Using UPET with PET-OMat-S, shear modulus, bulk modulus, Poisson's ratio and Debye temperature were computed for 12 crystals of three elements, and these values make up the table below.

\begin{tabular}{lrrrr}
\hline
crystal & shear modulus (GPa) & bulk modulus (GPa) & Poisson's ratio & elastic Debye temperature (K) \\
\hline
Pb4Se3S5 (Cm) & 13.39 & 26.55 & 0.28 & 162.75 \\
SnPb4Se5 (I4/mmm) & 22.41 & 42.85 & 0.28 & 184.94 \\
HfV2O6 (C2) & 8.32 & 8.86 & 0.14 & 186.68 \\
ScTlS2 (R-3m) & 28.68 & 51.34 & 0.26 & 263.24 \\
HfCoBi (half-Heusler) & 68.57 & 119.07 & 0.26 & 286.75 \\
Al3Sb2As (Cm) & 30.91 & 53.61 & 0.26 & 304.61 \\
ZrTi9Ge6 (Amm2) & 77.59 & 124.15 & 0.24 & 465.72 \\
ZrHfN2 (P4/nmm) & 132.29 & 244.90 & 0.27 & 517.95 \\
NbRuO4 (Cmmm) & 78.61 & 215.46 & 0.34 & 525.60 \\
YCoO3 (Pnma) & 85.97 & 164.28 & 0.28 & 564.03 \\
AlCuO2 (R-3m) & 74.35 & 165.65 & 0.30 & 592.41 \\
TaNbN2 (Pmm2) & 219.93 & 331.31 & 0.23 & 651.69 \\
\hline
\end{tabular}

Reading down the column, TaNbN2 has the highest Debye temperature, 651.69 K, and Pb4Se3S5 the lowest, 162.75 K. As a rule, though not without exceptions, a higher Debye temperature goes together with a higher bulk modulus in this table. Against the tendency, YCoO3 combines a higher Debye temperature than ZrHfN2 (564.03 K against 517.95 K) with a bulk modulus that is lower (164.28 GPa against 244.90 GPa).